### Computed minimum direct gap and ionisation energy for sheets that contain arsenic

For 10 sheets that contain arsenic, the table gives the minimum direct gap and ionisation energy as obtained from HSE06@PBE calculations carried out with GPAW. The crystal structures used here had been relaxed beforehand with r2SCAN+D3(BJ).

| crystal | form | minimum direct gap (eV) | ionisation energy (eV) |
|---|---|---|---|
| AsPO4 | single layer | 6.38 | 10.066 |
| SbAsO4 | 2 layers | 4.81 | 7.275 |
| As2O3 | 2 layers | 5.06 | 6.718 |
| As2S3 | single layer | 3.33 | 6.473 |
| GeAsSe | single layer | 2.78 | 6.179 |
| B2AsN | single layer | 2.15 | 5.693 |
| As2Se3 | single layer | 1.38 | 5.376 |
| GeAs | 2 layers | 1.61 | 5.101 |
| As2Te3 | 2 layers | 0.97 | 4.914 |
| AsPTe3 | 3 layers | 0.85 | 4.668 |

The ionisation energy ranges from 4.668 eV for AsPTe3 to 10.066 eV for AsPO4. On the whole, the minimum direct gap is larger where the ionisation energy is higher. SbAsO4 and As2O3 show that the rule can fail. The ionisation energy is higher for SbAsO4 (7.275 eV) than for As2O3 (6.718 eV), whereas the minimum direct gap is smaller for SbAsO4 (4.81 eV) than for As2O3 (5.06 eV). Taking the 3 crystals that contain oxygen as one group and the rest as another, the mean ionisation energy comes to 8.020 eV and 5.486 eV.